**Maximum zone-centre phonon frequency without LO shift, minimum direct gap, mean nearest-neighbour distance and linear thermal expansion coefficient at 300 K of crystals of space group I4_1/amd**

Using VASP 6.6.1, the maximum zone-centre phonon frequency without LO shift, minimum direct gap, mean nearest-neighbour distance and linear thermal expansion coefficient at 300 K were calculated at the PBEsol level for 7 crystals of space group I4_1/amd, and the values are summarised in the following table.

| crystal | max. phonon at Γ, no LO shift (cm⁻¹) | minimum direct gap (eV) | mean nearest-neighbour distance (Å) | linear thermal expansion at 300 K (×10⁻⁶/K) |
|---|---|---|---|---|
| YPO4 | 1031.23 | 6.04 | 1.6731 | 4.6 |
| HfSiO4 | 1016.93 | 5.69 | 1.7104 | 2.8 |
| ZrCO4 | 980.25 | 4.47 | 1.5252 | 4.5 |
| ZrO2 | 617.96 | 4.10 | 2.0667 | 1.2 |
| ScAsO4 | 883.72 | 3.64 | 1.7791 | 4.6 |
| ZrTiO4 | 899.17 | 3.43 | 1.8501 | 2.8 |
| LuVO4 | 905.10 | 2.86 | 1.7927 | 3.9 |

- The mean nearest-neighbour distance broadly decreases as the linear thermal expansion coefficient at 300 K increases across the table.
- This tendency is not without exceptions. ScAsO4 has a larger linear thermal expansion coefficient at 300 K than ZrCO4 (4.6 ×10⁻⁶/K against 4.5 ×10⁻⁶/K), yet its mean nearest-neighbour distance is larger (1.7791 Å against 1.5252 Å).
- Crystals that contain zirconium, of which there are 3, show a mean linear thermal expansion coefficient at 300 K of 2.8 ×10⁻⁶/K, against 4.0 ×10⁻⁶/K for the rest of the table.